Listed here are 13 films that contain indium with their surface energy, band gap and mean nearest-neighbour distance, all calculated at the PBEsol level using VASP.

| crystal | crystal structure | film | surface energy (J/m²) | band gap (eV) | mean nearest-neighbour distance (Å) |
|---|---|---|---|---|---|
| GaIn2(010) | Fmmm | 7.2 Å | 0.4 | 0.0 | 3.010 |
| GaInBi2(001) | P-4m2 | 4.8 Å | 0.3 | 0.0 | 2.999 |
| AlGaInSb3(100) | Imm2 | 6.6 Å | 0.6 | 0.0 | 2.696 |
| InAlSb2(110) | I-42d | 4.5 Å | 0.5 | 1.2 | 2.674 |
| LuZnInNi(110) | F-43m | 9.1 Å | 1.2 | 0.0 | 2.669 |
| InSe(001) | Pnnm | 12.4 Å | 0.4 | 1.0 | 2.659 |
| InNi(110) | CsCl type | 11.0 Å | 1.1 | 0.0 | 2.640 |
| In2AgAsSe2(100) | I-4m2 | 10.7 Å | 0.4 | 0.0 | 2.591 |
| AlInAsP(010) | Cc | 8.2 Å | 0.7 | 1.3 | 2.421 |
| InN(001) | rock salt | 13.9 Å | 0.9 | 0.0 | 2.312 |
| Sc3AlIn2N6(100) | C2/m | 4.8 Å | 2.2 | 0.0 | 2.121 |
| In2O3(0001) | R-3c | 4.9 Å | 1.3 | 1.2 | 2.032 |
| ScInO3(11-20) | R3m | 3.4 Å | 1.1 | 2.1 | 2.017 |

The surface energy generally runs against the mean nearest-neighbour distance: where one is larger, the other is usually lower. Not every pair fits. LuZnInNi(110) has a mean nearest-neighbour distance of 2.669 Å and AlInAsP(010) one of 2.421 Å, yet the surface energy of LuZnInNi(110) (1.2 J/m²) is higher than that of AlInAsP(010) (0.7 J/m²). Although their mean nearest-neighbour distances are close, at 2.669 Å for LuZnInNi(110) and 2.659 Å for InSe(001), the surface energies differ clearly: 1.2 J/m² against 0.4 J/m².